We run PET-OMAD-S calculations in UPET on 16 crystals that contain antimony and collect their maximum zone-centre phonon frequency without LO shift, volume per atom and shear modulus in the table below. The mean atomic mass in the table doesn't come from the calculations. We get it straight from the formula.

\begin{tabular}{lrrrrr}
\hline
crystal & structure & max. phonon at Γ, no LO shift (cm⁻¹) & volume per atom (Å³) & shear modulus (GPa) & mean atomic mass (u) \\
\hline
Cd3Sb2 & Pn-3m & 136.6 & 30.03 & 3.5 & 116 \\
ScAlSb2 & R3m & 298.3 & 31.76 & 7.5 & 79 \\
GaBiSbP & Pmm2 & 295.2 & 26.97 & 14.0 & 108 \\
Sb4Te3Se3 & P-1 & 178.6 & 28.89 & 16.3 & 111 \\
Sb2As2Te5Se & Cm & 178.6 & 28.30 & 18.4 & 111 \\
AlIn3Sb3N & Pmm2 & 349.6 & 27.34 & 20.6 & 94 \\
Ga2In2Sb3P & R3m & 328.0 & 29.12 & 21.0 & 96 \\
Ga2InSb2As & I-4m2 & 225.8 & 28.39 & 22.7 & 95 \\
Al3In3Sb5As & Pm & 325.4 & 30.54 & 22.7 & 92 \\
BaMg2Sb2 & P-3m1 & 230.2 & 31.59 & 23.8 & 86 \\
Al2In4SbP5 & Pm & 416.7 & 24.86 & 29.5 & 66 \\
Al4SbAs3 & P-43m & 375.4 & 24.38 & 34.1 & 57 \\
Al4SbAs2P & P-42m & 383.2 & 23.68 & 35.0 & 51 \\
PdPtSnSb & P3m1 & 204.0 & 20.10 & 38.7 & 135 \\
Li2NbSbO6 & R-3 & 816.9 & 10.54 & 85.6 & 32 \\
Li2TaSbO6 & P4/m & 849.1 & 11.25 & 96.8 & 41 \\
\hline
\end{tabular}

Of all these crystals, Cd3Sb2 shows the lowest shear modulus at 3.5 GPa, while Li2TaSbO6 reaches 96.8 GPa, the highest shear modulus here. When the volume per atom goes up, the shear modulus mostly goes down. One exception shows up with BaMg2Sb2 and GaBiSbP: BaMg2Sb2 has the larger volume per atom (31.59 Å³ against 26.97 Å³), and still its shear modulus is higher, 23.8 GPa against 14.0 GPa.